# The minimum optical phonon frequency, maximum zone-centre phonon frequency without LO shift and formation energy of crystals that contain indium

Calculations with PET-MAD-S 1.6 in UPET give the minimum optical phonon frequency, maximum zone-centre phonon frequency without LO shift and formation energy of the 18 crystals that contain indium listed in the table below. One column stands apart: the mean atomic mass is fixed by the formula and is not a result of the calculations.

| crystal | structure | min. optical phonon at Γ (cm⁻¹) | mean atomic mass (u) | max. phonon at Γ, no LO shift (cm⁻¹) | formation energy (eV/atom) |
|---|---|---|---|---|---|
| GaInB2N4 | P4/mmm | -705.09 | 33 | 859.79 | 0.81 |
| Ga5In3C6 | Pm | 55.86 | 55 | 725.15 | 0.67 |
| ScInGe | half-Heusler | 23.70 | 77 | 169.57 | 0.12 |
| InAu3Pd4 | P-3m1 | 31.44 | 141 | 194.80 | 0.10 |
| InAgAu3 | P3m1 | 45.35 | 163 | 145.53 | -0.06 |
| GaIn3P4 | Cmmm | -49.75 | 67 | 303.72 | -0.07 |
| GaIn2Sb3 | I-4m2 | 45.98 | 111 | 202.57 | -0.22 |
| AlGaIn2Sb4 | Pmm2 | 44.68 | 102 | 300.70 | -0.23 |
| In2TeS | Ima2 | -36.60 | 97 | 296.18 | -0.47 |
| AlGa4InP6 | P3m1 | 42.90 | 51 | 455.38 | -0.50 |
| AlInAsP | Pmm2 | 83.48 | 62 | 392.95 | -0.51 |
| KIn3Sb2Te2 | P-4m2 | 33.04 | 110 | 186.43 | -0.51 |
| Sr2LiInSb2 | Pmn2_1 | 32.94 | 90 | 307.61 | -0.89 |
| KInTe2 | I4/mcm | 49.69 | 102 | 185.47 | -0.92 |
| Sc3GaIn2N6 | Cm | 84.39 | 43 | 670.43 | -1.10 |
| Y2ScInN4 | R3m | 94.58 | 49 | 613.47 | -1.52 |
| YSc2InN4 | I4/mmm | 161.71 | 44 | 530.37 | -1.54 |
| Sc3InN4 | Pm-3m | 170.12 | 38 | 528.01 | -1.64 |

Of all the crystals in the table, GaInB2N4 has the highest formation energy, 0.81 eV/atom, and Sc3InN4 the lowest, -1.64 eV/atom. The minimum optical phonon frequency tends to run against the formation energy. Crystals whose formation energy is higher mostly show a lower minimum optical phonon frequency, though not in every case. One departure from the rule is found in Ga5In3C6, whose formation energy of 0.67 eV/atom is higher than the -0.47 eV/atom of In2TeS, while its minimum optical phonon frequency of 55.86 cm⁻¹ is higher than the -36.60 cm⁻¹ of In2TeS. Taking the 5 crystals that contain scandium on their own, we find a mean formation energy of -1.14 eV/atom. For the remaining crystals the mean is -0.22 eV/atom. In the table, a negative frequency denotes an imaginary one. Its presence tells us that the structure is not stable in the form considered here.